For 9 films that contain mercury, the following table gives the mean nearest-neighbour distance, surface energy, work function and density of states near the Fermi level as calculated with PBEsol in Quantum ESPRESSO 7.5.

| crystal | crystal structure | film | mean nearest-neighbour distance (Å) | surface energy (J/m²) | work function (eV) | DOS within 0.2 eV of the Fermi level (states/eV per atom) |
|---|---|---|---|---|---|---|
| BaHgPb(001) | C2/m | 18.3 Å | 3.1704 | 0.48 | 2.850 | 0.40 |
| CdNiHg2Pb2(11-20) | R-3m | 4.6 Å | 2.6396 | 0.56 | 4.106 | 0.53 |
| HgTe(100) | I-4m2 | 8.8 Å | 2.9709 | 0.19 | 4.739 | 0.38 |
| LaHg2(11-20) | P6/mmm | 12.5 Å | 3.0334 | 0.99 | 3.894 | 0.85 |
| MgHgS2(110) | P4/mmm | 5.3 Å | 2.5921 | 0.34 | 4.941 | 0.19 |
| Ca3Hg2(100) | P4/mbm | 16.7 Å | 3.1418 | 0.74 | 3.052 | 0.71 |
| CaHg(110) | CsCl type | 7.9 Å | 3.1683 | 0.70 | 3.212 | 0.73 |
| ZnBeHg2(001) | P2_1 | 6.3 Å | 2.3963 | 0.48 | 4.320 | 0.48 |
| La2HgSi2Pb(010) | Imm2 | 9.1 Å | 2.7454 | 0.73 | 3.225 | 0.43 |

The work function ranges from 2.850 eV for BaHgPb(001) to 4.941 eV for MgHgS2(110). Crystals with a larger work function tend to have a smaller mean nearest-neighbour distance, though the relation is not strict. Compared with CdNiHg2Pb2(11-20), HgTe(100) has a larger work function, 4.739 eV against 4.106 eV, but a mean nearest-neighbour distance that is larger, 2.9709 Å against 2.6396 Å.